# Computed volume per atom and density of crystals of space group P-3m1 that contain fluorine

Calculations with PBE in the unnamed code supplied the volume per atom and density shown here for 15 crystals of space group P-3m1 that contain fluorine. Unlike the other columns, the mean atomic mass comes directly from the formula, not from calculation.

| crystal | volume per atom (Å³) | mean atomic mass (u) | density (g/cm³) |
|---|---|---|---|
| Bi3F2 | 24.52 | 133.0 | 9.0 |
| Na3F2 | 24.29 | 21.4 | 1.5 |
| Si3F2 | 23.98 | 24.5 | 1.7 |
| Ge3F2 | 23.09 | 51.2 | 3.7 |
| Hg3F2 | 19.98 | 128.0 | 10.6 |
| Ca2BF | 18.95 | 27.5 | 2.4 |
| Y2SiF2 | 18.89 | 48.8 | 4.3 |
| InAgF2 | 18.46 | 65.2 | 5.9 |
| YPdF2 | 18.41 | 58.3 | 5.3 |
| Hf4F3 | 17.64 | 110.1 | 10.4 |
| Ta2F | 17.06 | 127.0 | 12.4 |
| MnF2 | 16.49 | 31.0 | 3.1 |
| NaGaF2 | 15.20 | 32.7 | 3.6 |
| Ga2F3 | 14.60 | 39.3 | 4.5 |
| NaF | 13.07 | 21.0 | 2.7 |

Sorted by mean atomic mass, the crystals fall in no recognizable order of volume per atom. Na3F2 and NaF have nearly the same mean atomic mass (21.4 u and 21.0 u) but clearly different volume per atom: 24.29 Å³ against 13.07 Å³. At 24.52 Å³, the volume per atom of Bi3F2 is the largest listed. NaF sits at the other end with 13.07 Å³.

Volumes from PBE are usually slightly larger than measured ones, which makes densities slightly too low.